Results for films that contain magnesium: ionisation energy, minimum direct gap and surface energy

Calculated values of ionisation energy, minimum direct gap and surface energy for 12 films that contain magnesium are given below. All runs used PBEsol in the unnamed code.

| crystal | crystal structure | film | ionisation energy (eV) | minimum direct gap (eV) | surface energy (J/m²) |
|---|---|---|---|---|---|
| MgBi2O6(100) | P4_2/mnm | 9.7 Å | 7.789 | 0.6 | 1.04 |
| MgNiO3(0001) | R-3 | 13.5 Å | 7.068 | 0.7 | 0.85 |
| MgTiO3(11-20) | R3c | 5.1 Å | 6.719 | 3.4 | 1.30 |
| Mg3Zn2CdO6(10-10) | P31m | 5.0 Å | 5.965 | 2.1 | 1.22 |
| MgZnCdO3(010) | Cm | 10.0 Å | 5.713 | 1.3 | 1.04 |
| MgZnTe2(110) | I-42d | 6.7 Å | 5.484 | 2.0 | 0.36 |
| MgH2(001) | rutile | 13.5 Å | 5.289 | 3.8 | 0.79 |
| Mg2InCuS4(100) | I-42m | 8.4 Å | 5.050 | 1.3 | 1.14 |
| Mg4ZnO5(010) | Immm | 6.3 Å | 4.937 | 2.7 | 0.96 |
| MgO(110) | rock salt | 11.9 Å | 4.680 | 2.2 | 2.33 |
| MgBe2As2(11-20) | P-3m1 | 11.3 Å | 4.579 | 0.8 | 0.81 |
| Mg2C(111) | antifluorite | 12.5 Å | 3.015 | 0.7 | 0.96 |

The highest ionisation energy in the table was found for MgBi2O6(100), at 7.789 eV. The lowest ionisation energy was that of Mg2C(111), at 3.015 eV. Across these crystals, the surface energy showed no clear dependence on the ionisation energy.